The table lists volume per atom and estimated Vickers hardness for 20 crystals that contain indium, calculated with PET-OMAD-S in UPET 0.3.1. The mean atomic mass is not a calculated result but follows from the formula.

\begin{tabular}{lrrrr}
\hline
crystal & structure & mean atomic mass (u) & volume per atom (Å³) & estimated Vickers hardness (GPa) \\
\hline
AlIn4Sb5 & Imm2 & 109.5 & 33.4 & 3.2 \\
In6Sb3As2P & P31m & 102.9 & 30.8 & 3.1 \\
AlGaIn2Sb4 & I-4 & 101.7 & 31.5 & 3.4 \\
Ga2In4Sb3As3 & Cm & 99.1 & 29.3 & 3.5 \\
Ga2In2Sb3P & P-42m & 95.7 & 29.1 & 3.4 \\
InBSb2 & R3m & 92.3 & 25.1 & 3.4 \\
AlGa2InSb3As & Cm & 90.2 & 28.6 & 3.9 \\
In4As3P & I-42m & 89.4 & 27.5 & 4.1 \\
In7BAs8 & Pmm2 & 88.4 & 26.1 & 3.8 \\
In5SbAsP3 & R3m & 86.4 & 27.6 & 3.8 \\
Al2In2Sb3P & R3m & 85.0 & 29.3 & 3.3 \\
In4SbP3 & I-42m & 84.2 & 27.4 & 4.2 \\
In4AsP3 & P-4m2 & 78.4 & 26.1 & 4.5 \\
Ga3In2As4P & R3m & 76.9 & 24.4 & 4.7 \\
In8AsP7 & Fmm2 & 75.6 & 25.7 & 4.7 \\
AlInSbP & Cm & 73.6 & 26.8 & 3.7 \\
In3BP4 & P-43m & 59.9 & 21.2 & 6.0 \\
Al2GaInP4 & P-42m & 45.3 & 21.5 & 5.7 \\
Al3GaIn2N6 & Cm & 38.7 & 12.1 & 12.8 \\
InB3P4 & P-43m & 33.9 & 14.6 & 10.7 \\
\hline
\end{tabular}

No crystal in the table exceeds Al3GaIn2N6 in estimated Vickers hardness (12.8 GPa), and none falls below In6Sb3As2P (3.1 GPa). Sorting by volume per atom roughly reverses the order by estimated Vickers hardness, with lower estimated Vickers hardnesses mostly among crystals of larger volume per atom. An exception: AlGa2InSb3As has a larger volume per atom than InBSb2 (28.6 Å³ against 25.1 Å³), yet its estimated Vickers hardness is higher (3.9 GPa against 3.4 GPa). Averaged over the 11 crystals that contain antimony, the estimated Vickers hardness is 3.5 GPa, against 6.3 GPa for the rest.